The values in the table are the electron affinity, minimum direct gap and surface energy of 7 films with (001) faces, each calculated with PBE in VASP.

| crystal | crystal structure | film | electron affinity (eV) | minimum direct gap (eV) | surface energy (J/m²) |
|---|---|---|---|---|---|
| TiWO4(001) | P2_1/c | 9.9 Å | 4.696 | 0.511 | 0.8 |
| SnS2(001) | Fd-3m | 10.6 Å | 5.111 | 0.891 | 0.3 |
| NaBiSe2(001) | Fd-3m | 6.0 Å | 3.255 | 1.668 | 0.2 |
| ZnS2(001) | Pa-3 | 12.0 Å | 3.779 | 1.864 | 0.2 |
| ZrO2(001) | I4_1/amd | 10.8 Å | 2.785 | 3.260 | 1.1 |
| MgO(001) | rock salt | 17.0 Å | 1.594 | 3.633 | 0.9 |
| PbF2(001) | Pnma | 7.8 Å | 2.193 | 4.544 | 0.2 |

The 3 crystals that contain oxygen had a mean surface energy of 0.9 J/m², the rest one of 0.2 J/m². In this table, the electron affinity and the surface energy showed no clear relation to each other.